# Table of formation energy, band gap and density for crystals that contain nitrogen

For 13 crystals that contain nitrogen, the formation energy, band gap and density below were calculated with PBE in ABINIT 10.8.3.

```
crystal   structure  formation energy (eV/atom)  band gap (eV)  density (g/cm³)
ZrN       NiAs type                      -1.696          0.000              7.2
ZrTiN2       P4/mmm                      -1.668          0.000              6.3
Ba2H3NO6      P-62m                      -1.537          2.868              3.9
Ca2NCl        P-3m1                      -1.529          2.207              2.8
VN        NiAs type                      -1.084          0.000              6.2
Al4GaBN6         Cm                      -1.048          3.748              3.8
Ti2CdN2        P4mm                      -0.845          0.000              4.7
YScGa4N6         Cm                      -0.812          2.563              5.2
Ta2MoCN2       Amm2                      -0.769          0.000             12.0
YGa4InN6         Cm                      -0.526          1.378              5.9
WN          WC type                      -0.087          0.000             15.9
GaIn3N4        P3m1                       0.011          0.000              6.5
HgSiSbN        P3m1                       0.368          0.000              6.8
```

As a rule, a larger band gap goes with a lower density in this table. One exception: Ba2H3NO6 has a larger band gap than Ca2NCl (2.868 eV against 2.207 eV), while its density is higher (3.9 g/cm³ against 2.8 g/cm³). YGa4InN6 and Ti2CdN2 also deviate. The band gap of YGa4InN6 is larger (1.378 eV against 0.000 eV), but its density, 5.9 g/cm³, is higher than the 4.7 g/cm³ of Ti2CdN2. The density is highest for WN (15.9 g/cm³) and lowest for Ca2NCl (2.8 g/cm³).

PBE usually gives volumes slightly larger than measured, and so densities slightly too low.